**Survey of net spin moments per atom across crystals of four elements**

For 11 crystals of four elements, the net spin moments per atom were calculated with r2SCAN+rVV10 using VASP, and the results are collected in the table below. The geometries used here are not relaxed with the same method as the properties. They come from an earlier relaxation with rev-vdW-DF2. The mean atomic mass is not a calculated result but follows directly from the chemical formula.

```json
[
  {"crystal": "AlCoSb2O6", "structure": "Pmm2", "net moment per atom (μB)": 0.400, "mean atomic mass (u)": 42.54},
  {"crystal": "Mn2P2CO2", "structure": "C2/m", "net moment per atom (μB)": 0.000, "mean atomic mass (u)": 30.83},
  {"crystal": "AlFeAs2O6", "structure": "Pmm2", "net moment per atom (μB)": 0.500, "mean atomic mass (u)": 32.87},
  {"crystal": "Zr2HfVSe8", "structure": "P2/m", "net moment per atom (μB)": 0.095, "mean atomic mass (u)": 86.97},
  {"crystal": "AlCoBi2O6", "structure": "Pmm2", "net moment per atom (μB)": 0.400, "mean atomic mass (u)": 59.99},
  {"crystal": "Mn2CN2O2", "structure": "C2/m", "net moment per atom (μB)": 0.000, "mean atomic mass (u)": 25.99},
  {"crystal": "VWSe2S2", "structure": "P-6m2", "net moment per atom (μB)": 0.166, "mean atomic mass (u)": 76.14},
  {"crystal": "MnNiI2Cl2", "structure": "Cm", "net moment per atom (μB)": 1.167, "mean atomic mass (u)": 73.06},
  {"crystal": "FeC2N2O2", "structure": "C2/m", "net moment per atom (μB)": 0.571, "mean atomic mass (u)": 19.98},
  {"crystal": "V2Mo2Se7S", "structure": "P3m1", "net moment per atom (μB)": 0.163, "mean atomic mass (u)": 73.22},
  {"crystal": "AlCoAs2O6", "structure": "Pmm2", "net moment per atom (μB)": 0.400, "mean atomic mass (u)": 33.18}
]
```

A mean net spin moment per atom of 0.141 μB is found for the 3 crystals that contain selenium, and one of 0.430 μB for those that do not. No clear relationship between the net spin moment per atom and the mean atomic mass emerges from this table. Whether every one of these crystals can actually be made is not something these calculations show. Some are known only on paper.